### Densities of states near the Fermi level for crystals that contain phosphorus

The table below lists the densities of states near the Fermi level of 8 crystals that contain phosphorus, calculated at the revPBE level with GPAW. All structures were first relaxed at the r2SCAN level. The mean atomic mass is not a calculated result: it follows directly from the chemical formula.

| crystal | structure | DOS within 0.2 eV of the Fermi level (states/eV per atom) | mean atomic mass (u) |
|---|---|---|---|
| HgRuP2 | R3m | 0.764 | 90.90 |
| Sr2Pd4SbAs2P | P4mm | 0.426 | 90.35 |
| Be3InBi2P | P-6m2 | 0.362 | 84.40 |
| Y2PTe2S | P-3m1 | 1.071 | 82.67 |
| BaPd2P2 | P4/mmm | 0.275 | 82.42 |
| Be3InSb2P | P-6m2 | 0.247 | 59.48 |
| Ba2TaPO6 | P4/mmm | 0.048 | 58.26 |
| Be3InAs2P | P-6m2 | 0.300 | 46.10 |

- The density of states near the Fermi level ranges from 0.048 states/eV per atom for Ba2TaPO6 to 1.071 states/eV per atom for Y2PTe2S.
- On the whole, crystals with a higher density of states near the Fermi level also have a higher mean atomic mass.
- Y2PTe2S and Sr2Pd4SbAs2P are an exception: the density of states near the Fermi level of Y2PTe2S is higher (1.071 states/eV per atom against 0.426 states/eV per atom), but its mean atomic mass of 82.67 u is lower than that of Sr2Pd4SbAs2P (90.35 u).
- The comparison of Be3InAs2P with Be3InSb2P also runs counter to the pattern. The density of states near the Fermi level is higher for Be3InAs2P (0.300 states/eV per atom against 0.247 states/eV per atom), whereas the mean atomic mass of Be3InAs2P is lower (46.10 u against 59.48 u).
- The series Be3InAs2P 0.300 states/eV per atom, Be3InSb2P 0.247 states/eV per atom, Be3InBi2P 0.362 states/eV per atom moves one element down its group, and the density of states near the Fermi level changes direction along the way.